# Calculated density of states near the Fermi level and surface energy of films that contain aluminium

The table lists the density of states near the Fermi level and surface energy of 9 films that contain aluminium, calculated with PBEsol in CP2K 2026.2.

| crystal | crystal structure | film | DOS within 0.2 eV of the Fermi level (states/eV per atom) | surface energy (J/m²) |
|---|---|---|---|---|
| TiAl3(100) | I4/mmm | 3.8 Å | 1.097 | 1.95 |
| Al2CoNi(110) | P4/mmm | 4.0 Å | 0.833 | 2.17 |
| TaAlRu2(110) | P4/mmm | 6.5 Å | 0.750 | 2.78 |
| MnAlGe(100) | P4/nmm | 7.7 Å | 0.618 | 1.56 |
| Al4NiRu(11-20) | R-3m | 6.1 Å | 0.521 | 1.60 |
| MgAl5(010) | C2/m | 7.3 Å | 0.476 | 1.00 |
| Al3Ni2(0001) | P-3m1 | 4.9 Å | 0.344 | 1.82 |
| AlWN2(11-20) | P3m1 | 8.9 Å | 0.283 | 1.49 |
| AlBP2(100) | C2/m | 5.9 Å | 0.216 | 0.74 |

The surface energy ranges from 0.74 J/m² for AlBP2(100) to 2.78 J/m² for TaAlRu2(110). A higher density of states near the Fermi level generally goes with a higher surface energy.

TiAl3(100) and TaAlRu2(110) depart from this. TiAl3(100) has the higher density of states near the Fermi level (1.097 states/eV per atom against 0.750 states/eV per atom), yet its surface energy is lower (1.95 J/m² against 2.78 J/m²). Another case concerns MnAlGe(100) and Al3Ni2(0001). The density of states near the Fermi level is higher for MnAlGe(100) (0.618 states/eV per atom versus 0.344 states/eV per atom), and yet the surface energy of MnAlGe(100) (1.56 J/m²) is lower than that of Al3Ni2(0001) (1.82 J/m²).